### Band gap, maximum zone-centre phonon frequency without LO shift and minimum optical phonon frequency of crystals of three elements, a worked exercise

Here 10 crystals of three elements are set out with their band gap, maximum zone-centre phonon frequency without LO shift and minimum optical phonon frequency. None of these figures is measured: each was computed with r2SCAN in VASP 6.6.1.

| crystal | structure | band gap (eV) | max. phonon at Γ, no LO shift (cm⁻¹) | min. optical phonon at Γ (cm⁻¹) |
|---|---|---|---|---|
| CsAuSe | Cmcm | 2.07 | 228.50 | 13 |
| CsCN | Amm2 | 4.68 | 2152.07 | 47 |
| In4AsP3 | P-4m2 | 0.77 | 327.34 | 53 |
| ThSbSe | P4/nmm | 0.00 | 171.35 | 57 |
| KCdP | P4/nmm | 1.03 | 254.40 | 88 |
| CeRu2Si2 | I4/mmm | 0.00 | 393.44 | 118 |
| HfPdSn | half-Heusler | 0.49 | 190.67 | 151 |
| ZrPdSn | half-Heusler | 0.57 | 195.55 | 173 |
| Sc2H2C | I-4m2 | 1.04 | 1661.97 | 193 |
| Al2CO | P-6m2 | 2.45 | 783.25 | 325 |

KCdP and Sc2H2C have almost the same band gap, 1.03 eV and 1.04 eV, but clearly different maximum zone-centre phonon frequencies without LO shift: 254.40 cm⁻¹ and 1661.97 cm⁻¹. The band gap and the maximum zone-centre phonon frequency without LO shift broadly rise together: the crystals with a larger band gap are, for the most part, those with a higher maximum zone-centre phonon frequency without LO shift. Compare CsAuSe with CeRu2Si2. The band gap of CsAuSe is larger (2.07 eV against 0.00 eV), while its maximum zone-centre phonon frequency without LO shift is lower (228.50 cm⁻¹ against 393.44 cm⁻¹). Averaged over the 3 crystals that contain carbon, the band gap comes to 2.72 eV, compared with 0.70 eV for the rest.